Calculated distance to the site's neighbours, density of states near the Fermi level and change in volume per atom of point defects in crystals that contain sulfur

In this example we consider 8 point defects in crystals that contain sulfur. For each of them the distance to the site's neighbours, density of states near the Fermi level and change in volume per atom were calculated at the PBEsol level using VASP, and the results are collected in the following table.

```
crystal    crystal structure                                             defect  mean distance to neighbours (Å)  DOS within 0.4 eV of the Fermi level (states/eV per atom)  change in volume (%)
Co9S8                  Fm-3m                          O-doped, cell of 34 atoms                           2.1037                                                      0.455                 -0.71
NiS                NiAs type  5.56% P, −1.5% biaxial strain in the (0001) plane                           2.2552                                                      0.671                 -0.16
MnS                rock salt                                             25% Cr                           2.4727                                                      0.645                 -0.29
ReMoTe2S2               Imm2                                             25% As                           2.6231                                                      0.313                 -1.70
Sc2FeSO3               P-6m2                          P-doped, cell of 28 atoms                           2.6438                                                      0.360                  1.04
NbS                NiAs type                         Te-doped, cell of 36 atoms                           2.7295                                                      0.617                  2.45
YS                 rock salt                                           6.25% Se                           2.8214                                                      0.453                  0.94
Cd3Se2S                P-3m1                         Sb-doped, cell of 24 atoms                           2.8668                                                      0.257                  2.83
```

Of the crystals in the table, Sb-doped Cd3Se2S has the largest change in volume per atom, 2.83 %, and ReMoTe2S2 with 25% As has the smallest, -1.70 %. When we compare distance to the site's neighbours and change in volume per atom, we find that the two tend to rise together: a larger distance to the site's neighbours mostly goes with a larger change in volume per atom. The trend does not hold for ReMoTe2S2 with 25% As and NiS with 5.56% P. Although the distance to the site's neighbours of ReMoTe2S2 with 25% As is larger (2.6231 Å compared with 2.2552 Å), its change in volume per atom of -1.70 % is smaller than the -0.16 % of NiS with 5.56% P. Although ReMoTe2S2 with 25% As and P-doped Sc2FeSO3 have almost equal distance to the site's neighbours, 2.6231 Å and 2.6438 Å, their values of change in volume per atom are clearly different, -1.70 % and 1.04 %.